Table of bulk modulus and density for crystals of four elements

Each row of the table is one of 11 crystals of four elements, with its bulk modulus and density as obtained from PET-MAD-S 1.6 calculations in UPET.

| crystal | bulk modulus (GPa) | density (g/cm³) |
|---|---|---|
| Cs2CuBiCl6 (P4/mmm) | 30.2 | 4.18 |
| Rb2YTe2F (Cmmm) | 35.9 | 4.43 |
| Zn3CdTe3S (Pmm2) | 48.2 | 5.47 |
| Y2ScInN4 (Cm) | 168.1 | 6.10 |
| TiZnTl2S4 (C2/m) | 35.3 | 6.12 |
| Ba2Ag2BiSb (P-3m1) | 37.6 | 6.99 |
| ZrMoCN (P-3m1) | 252.6 | 7.53 |
| Li3Cd3Ag6Sn4 (Cm) | 56.5 | 7.92 |
| Hf6Al2CN (C2/m) | 130.1 | 11.30 |
| Sr2Ta2GaIr4 (C2/m) | 109.2 | 11.55 |
| RuWCN (Pmn2_1) | 273.0 | 12.45 |

In this table, a higher density mostly goes along with a higher bulk modulus. Y2ScInN4 and Li3Cd3Ag6Sn4 are one counterexample. The density of Li3Cd3Ag6Sn4 (7.92 g/cm³) is higher than that of Y2ScInN4 (6.10 g/cm³), but the bulk modulus of Li3Cd3Ag6Sn4 (56.5 GPa) is lower than that of Y2ScInN4 (168.1 GPa). Taken together, the 4 crystals in the table that contain nitrogen have a mean bulk modulus of 205.9 GPa. For the other crystals, the mean is 50.4 GPa. Of the crystals in the table, RuWCN has the highest bulk modulus, at 273.0 GPa, and Cs2CuBiCl6 has the lowest, at 30.2 GPa.